Notes on films that contain zirconium: mean nearest-neighbour distance, ionisation energy and surface energy

Calculations with r2SCAN in VASP give the mean nearest-neighbour distance, ionisation energy and surface energy of 9 films that contain zirconium. The table collects the results.

| crystal | crystal structure | film | mean nearest-neighbour distance (Å) | ionisation energy (eV) | surface energy (J/m²) |
|---|---|---|---|---|---|
| ZrO2(100) | C2/m | 6.3 Å | 2.01 | 7.85 | 0.727 |
| ZrHfO4(110) | I4_1/a | 3.6 Å | 1.98 | 6.42 | 1.079 |
| Cs2ZrI6(111) | Fm-3m | 13.3 Å | 3.14 | 5.90 | 0.061 |
| BaZrS3(100) | Pnma | 3.5 Å | 2.58 | 5.01 | 0.894 |
| ZrHfSe4(11-20) | R-3m | 9.9 Å | 2.62 | 4.88 | −0.302 |
| ZrSiSe(100) | P4/nmm | 7.2 Å | 2.61 | 4.85 | 1.559 |
| ZrTiO4(001) | P2_1 | 10.3 Å | 1.97 | 4.43 | 2.498 |
| CaZrNi2Sb2(11-20) | R3m | 4.3 Å | 2.50 | 3.56 | 1.233 |
| SrZrPI(11-20) | R3m | 4.0 Å | 2.73 | 2.61 | 0.694 |

Crystals with a larger mean nearest-neighbour distance tend to have a lower surface energy. The rule is not strict. Not every pair follows this. ZrSiSe(100) has a mean nearest-neighbour distance of 2.61 Å, and ZrO2(100) one of 2.01 Å. The surface energy of ZrSiSe(100) is higher, however, at 1.559 J/m² compared with 0.727 J/m².

The crystals BaZrS3(100) and ZrHfSe4(11-20) have almost equal mean nearest-neighbour distance (2.58 Å and 2.62 Å). Yet their surface energy is clearly different (0.894 J/m² and −0.302 J/m²). We may divide the table into two groups. The 3 crystals that contain oxygen have a mean surface energy of 1.435 J/m². The others have one of 0.690 J/m². The surface energy spans a range from −0.302 J/m² for ZrHfSe4(11-20) to 2.498 J/m² for ZrTiO4(001).